### Screening results: lattice parameter a and lattice parameter b for crystals of space group Cmmm that contain oxygen

This table brings together the lattice parameter a and lattice parameter b of 9 crystals of space group Cmmm that contain oxygen. The numbers come from calculations with revTPSS in VASP. Unlike the other columns, the mean atomic mass is taken straight from the formula.

```
crystal,a (Å),mean atomic mass (u),b (Å)
SnSiO4,6.31,35.13,6.465
HfSiO4,6.35,45.10,6.531
SiGeO4,6.10,27.45,6.163
HfTiO4,6.66,48.39,6.712
ZrSiO4,6.40,30.55,6.584
HfSiSn2O8,6.56,47.67,6.622
MgZnO2,7.78,30.42,7.820
ZrHfO4,6.87,55.62,6.882
HfSnO4,6.80,60.20,6.853
```

Every crystal holds the same place whether the table is sorted by lattice parameter b or by lattice parameter a. Among these crystals, MgZnO2 has the largest lattice parameter b, at 7.820 Å, while SiGeO4 has the smallest lattice parameter b, at 6.163 Å.